The surface energy and mean nearest-neighbour distance in the following table were computed in MACE with MACE-MPA-0, for 13 films with (11-20) faces.

```
crystal,crystal structure,film,surface energy (J/m²),mean nearest-neighbour distance (Å)
Zn3CdO4(11-20),P3m1,4.9 Å,0.787,1.960
MgO(11-20),P6_3/mmc,5.2 Å,1.109,1.991
CrMo3N4(11-20),P-6m2,4.2 Å,1.997,1.993
AlGaAsN(11-20),P3m1,7.2 Å,0.241,2.016
ZnCdO2(11-20),P3m1,10.1 Å,0.579,2.019
MoC(11-20),WC type,4.3 Å,3.132,2.094
Ni(11-20),hcp,7.3 Å,3.120,2.356
GaBSb2(11-20),P3m1,7.9 Å,0.319,2.362
AlNiCu(11-20),P3m1,6.6 Å,1.469,2.400
ZnHgSeS(11-20),P3m1,8.1 Å,0.190,2.410
Al5NiCuPt2(11-20),P3m1,8.1 Å,1.082,2.458
Re(11-20),hcp,5.5 Å,3.192,2.499
FePd(11-20),R-3m,6.8 Å,1.658,2.589
```

FePd(11-20) has the largest mean nearest-neighbour distance in the table, 2.589 Å, and Zn3CdO4(11-20) the smallest, 1.960 Å. Comparing the surface energy with the mean nearest-neighbour distance, there is no clear relation between them for this set of crystals.